Computed net spin moment per atom, Fermi velocity and degree of spin polarisation near the Fermi level for a set of crystals that contain cobalt

Below we give the net spin moment per atom, Fermi velocity and degree of spin polarisation near the Fermi level for 17 crystals that contain cobalt, as calculated with vdW-DF-cx in SIESTA.

| crystal | structure | net moment per atom (μB) | mean Fermi velocity (×10⁵ m/s) | degree of spin polarisation (%) |
|---|---|---|---|---|
| Co2NiPt | Pmmm | 1.1 | 2.8 | 71.47 |
| Co2Rh | CdI2 type | 1.3 | 3.0 | 23.20 |
| InCo2Sb | P-6m2 | 0.4 | 3.7 | 39.28 |
| CoCu2 | I4/mmm | 0.5 | 3.5 | 61.84 |
| CoPt3 | Cu3Au type | 0.7 | 3.2 | 41.12 |
| CoRu | CsCl type | 0.8 | 3.1 | 52.17 |
| MnCo | CsCl type | 2.0 | 3.1 | 81.59 |
| Co2AgIr | P4/mmm | 1.1 | 2.9 | 58.91 |
| CoRuSi | half-Heusler | 0.5 | 2.3 | 0.19 |
| Co2Ag | CdI2 type | 1.1 | 4.1 | 53.88 |
| FeCoCuPd | Pmmm | 1.2 | 3.0 | 63.96 |
| CoI2 | CdI2 type | 0.4 | 2.0 | 61.97 |
| CoNi | P4/mmm | 1.1 | 3.4 | 73.09 |
| Co3Ni | P4/mmm | 1.4 | 3.0 | 71.19 |
| CaCoO2 | P4/mmm | 0.5 | 2.7 | 74.24 |
| ZnCoO2 | P-6m2 | 0.8 | 1.4 | 92.51 |
| TiMnCo2 | Heusler | 1.2 | 2.8 | 48.10 |

We find no clear trend linking the Fermi velocity to the degree of spin polarisation near the Fermi level across these crystals.